Given below are band gaps of 7 crystals of three elements, as calculated with optB86b-vdW using VASP. Structures were relaxed beforehand with r2SCAN, not with the method used here. The mean atomic mass column is fixed by composition and is not a result of the calculations.

| crystal | mean atomic mass (u) | band gap (eV) |
|---|---|---|
| ZrHf3O8 (Amm2) | 62.89 | 4.427 |
| MoPbO4 (I4_1/a) | 61.19 | 2.713 |
| LiBiO3 (R-3c) | 52.78 | 0.750 |
| CuRhO2 (R-3m) | 49.61 | 0.717 |
| Cu3AsS4 (P-43m) | 49.23 | 0.000 |
| SiSn6C5 (Cm) | 66.70 | 0.000 |
| TaVP2 (C2) | 73.46 | 0.000 |

No clear relation between the mean atomic mass and the band gap is seen in this table. The 4 crystals that contain oxygen have a mean band gap of 2.152 eV, the others a mean of 0.000 eV.